Films that contain lithium: minimum direct gap and ionisation energy

The table below gives the minimum direct gap and ionisation energy for 8 films that contain lithium. All numbers come from MS2 calculations run in GPAW 26.7.0. A relaxation with PBEsol was done first. The calculations here use the resulting structures.

| crystal | crystal structure | film | minimum direct gap (eV) | ionisation energy (eV) |
|---|---|---|---|---|
| NaLi2H3(10-10) | P-3m1 | 13.1 Å | 3.41 | 4.4 |
| KNaLi2Te2(110) | Pmma | 9.3 Å | 2.53 | 4.4 |
| LiAgCl2(110) | P4/mmm | 5.3 Å | 3.08 | 5.4 |
| Li2BrF(11-20) | – | 8 Å, F at the surface | 5.46 | 6.6 |
| Li2IBr(11-20) | – | 8 Å, I at the surface | 5.31 | 7.0 |
| CsLi2Cl3(110) | Cmcm | 21.9 Å | 6.11 | 7.2 |
| Li2BrCl(11-20) | P3m1 | 16.0 Å | 5.98 | 7.5 |
| LiBr(11-20) | – | 8 Å, Br at the surface | 5.82 | 7.5 |

The ionisation energy and the minimum direct gap seem to rise together. There may be exceptions to this. One exception can be seen when LiBr(11-20) is compared with CsLi2Cl3(110). LiBr(11-20) has the higher ionisation energy, 7.5 eV against 7.2 eV. But its minimum direct gap is smaller, 5.82 eV against 6.11 eV. The mean minimum direct gap differs between two groups. It is 5.64 eV for the 4 crystals that contain bromine. It is 3.78 eV for the others. The largest minimum direct gap in the table belongs to CsLi2Cl3(110) (6.11 eV). The smallest minimum direct gap belongs to KNaLi2Te2(110) (2.53 eV).